## Computed shear modulus, transverse speed of sound and lattice parameter a of selected crystals of space group P-43m that contain lead

The shear modulus, transverse speed of sound and lattice parameter a given here for 8 crystals of space group P-43m that contain lead are calculated values (PBEsol, VASP 6.6.1). The calculations give no information on the synthesizability of all of these crystals. Several exist only as computed structures.

```
crystal,shear modulus (GPa),transverse speed of sound (km/s),a (Å)
Hg3PbTe4,4.59,0.8,6.6978
Hg3PbSe4,5.99,0.9,6.3055
Cd3PbTe4,4.73,0.9,6.6776
Mg3PbSe4,4.55,1.0,6.1492
Ti4Pt4SnPb3,49.61,2.1,6.2313
Ti4Pt4Sn3Pb,57.01,2.3,6.1798
Nb4Co4SnPb3,70.97,2.6,5.9557
Nb4Co4Sn3Pb,79.76,2.9,5.9125
```

In general, the lattice parameter a is smaller where the transverse speed of sound is higher. One deviation concerns Ti4Pt4SnPb3 and Mg3PbSe4: with 2.1 km/s against 1.0 km/s, Ti4Pt4SnPb3 has the higher transverse speed of sound, yet its lattice parameter a, 6.2313 Å, is larger than the 6.1492 Å of Mg3PbSe4.